**Calculated minimum direct gap, volume per atom and density of crystals of space group C2/m**

The minimum direct gap, volume per atom and density given here for 11 crystals of space group C2/m were obtained by calculation, with PBE+D3(BJ) as the method and Quantum ESPRESSO as the code. The mean atomic mass listed here is derived from the formula, not computed by the workflow.

| crystal | minimum direct gap (eV) | volume per atom (Å³) | mean atomic mass (u) | density (g/cm³) |
|---|---|---|---|---|
| GeSnF8 | 3.7 | 13.32 | 34.3 | 4.3 |
| Li2As3 | 0.5 | 21.35 | 47.7 | 3.7 |
| MgZnCl4 | 4.5 | 21.79 | 38.6 | 2.9 |
| AlAgCl4 | 3.1 | 22.55 | 46.1 | 3.4 |
| CuAsCl4 | 0.3 | 22.86 | 46.7 | 3.4 |
| Mg2BrCl3 | 5.2 | 23.49 | 39.1 | 2.8 |
| ZnCd2Cl6 | 3.7 | 23.87 | 55.9 | 3.9 |
| CuSbCl4 | 0.6 | 24.49 | 54.5 | 3.7 |
| GaCuBr4 | 0.5 | 24.80 | 75.5 | 5.1 |
| CuBiCl4 | 0.7 | 25.26 | 69.1 | 4.5 |
| ZnCdBr4 | 3.0 | 27.06 | 82.9 | 5.1 |

The series CuAsCl4 3.4 g/cm³, CuSbCl4 3.7 g/cm³, CuBiCl4 4.5 g/cm³ differs in a single element that descends one group, and along it the density goes up each time. As a broad tendency, the crystals with a higher density are also the ones with a higher mean atomic mass, though not in every case. Not every pair fits the tendency. The density of GeSnF8 (4.3 g/cm³) is higher than that of CuAsCl4 (3.4 g/cm³), but the mean atomic mass of GeSnF8, 34.3 u, is lower than the 46.7 u found for CuAsCl4. With a volume per atom of 22.86 Å³ against 13.32 Å³, the atoms of CuAsCl4 take up more room than those of GeSnF8. As density is the mean atomic mass divided by this volume, it is this difference that makes CuAsCl4 the less dense crystal despite its heavier atoms. If the crystals that contain chlorine are taken separately, their 7 values of density average 3.5 g/cm³, whereas the others average 4.5 g/cm³.